The band gap, density of states near the Fermi level and mean nearest-neighbour distance given below for 18 crystals that contain oxygen were obtained from r2SCAN calculations performed with VASP 6.6.1.

| crystal | band gap (eV) | DOS within 0.2 eV of the Fermi level (states/eV per atom) | mean nearest-neighbour distance (Å) |
|---|---|---|---|
| AlInO2 (R-3m) | 0.00 | 0.097 | 2.143 |
| BaGeO3 (cubic perovskite) | 0.00 | 0.145 | 2.123 |
| Ba2WMoO6 (Fm-3m) | 0.00 | 0.153 | 2.168 |
| KSrNbBiO6 (F-43m) | 0.00 | 0.170 | 2.194 |
| NaTi2O4 (Imm2) | 0.00 | 0.172 | 1.947 |
| CaFeO3 (cubic perovskite) | 0.00 | 0.178 | 2.032 |
| Ba3SnO4 (I4/mmm) | 0.00 | 0.202 | 2.385 |
| MoO2 (rutile) | 0.00 | 0.210 | 2.000 |
| NaWO2 (R-3m) | 0.00 | 0.211 | 2.183 |
| TaO2 (I4_1/amd) | 0.00 | 0.213 | 2.008 |
| BaCaRu2O6 (I-42m) | 0.00 | 0.279 | 2.111 |
| Sr2CaRuO6 (I4/m) | 0.00 | 0.313 | 2.083 |
| Cu2PbO3 (Cmmm) | 0.00 | 0.323 | 2.027 |
| NbWCO (Pmma) | 0.00 | 0.484 | 2.114 |
| KTiO3 (P4mm) | 0.00 | 0.504 | 2.020 |
| LaFeAsO (P4/nmm) | 0.00 | 0.515 | 2.337 |
| Nd2NiO4 (I4/mmm) | 0.00 | 1.352 | 2.146 |
| RbO (rock salt) | 0.00 | 3.717 | 2.837 |

The mean nearest-neighbour distance ranges from 1.947 Å for NaTi2O4 to 2.837 Å for RbO. The data do not reveal any clear connection between the density of states near the Fermi level and the mean nearest-neighbour distance.